Computed density and volume per atom for a set of crystals of space group Pmm2

The table lists the density and volume per atom of 10 crystals of space group Pmm2, calculated with LDA in GPAW. Mean atomic mass comes from the formula alone, not from the calculations. Calculations of this kind do not show whether all of these crystals can be made. Some exist only on paper.

```
crystal	density (g/cm³)	volume per atom (Å³)	mean atomic mass (u)
Al4SbP3	3.06	21.889	40
Al4SbAs3	3.97	23.767	57
AlInAsP	4.40	23.361	62
PbSnS2	6.73	24.050	98
Nb3AlRhMo3	9.36	15.438	87
Co2CuAg	10.08	11.919	72
TiTaW2Si4	10.10	14.563	89
TaNbCo5Ru	11.84	11.740	84
AgIrWMo	16.34	14.729	145
Pt3IrMo4	16.67	14.457	145
```

Volume per atom ranges from 11.740 Å³ for TaNbCo5Ru to 24.050 Å³ for PbSnS2. The tendency is clear but not strict: a larger volume per atom usually means a lower density. PbSnS2 goes against this: its volume per atom is larger than that of Al4SbP3 (24.050 Å³ against 21.889 Å³), yet its density is higher (6.73 g/cm³ against 3.06 g/cm³). PbSnS2 is denser than Al4SbP3 although its volume per atom is larger. The reason is that its atoms are heavier on average: 98 u against 40 u. The mean volume per atom is 21.114 Å³ among the 4 crystals that contain aluminium and 15.243 Å³ among the rest. TiTaW2Si4 (volume per atom 14.563 Å³) and Pt3IrMo4 (volume per atom 14.457 Å³) are close in volume per atom but differ clearly in density, 10.10 g/cm³ against 16.67 g/cm³.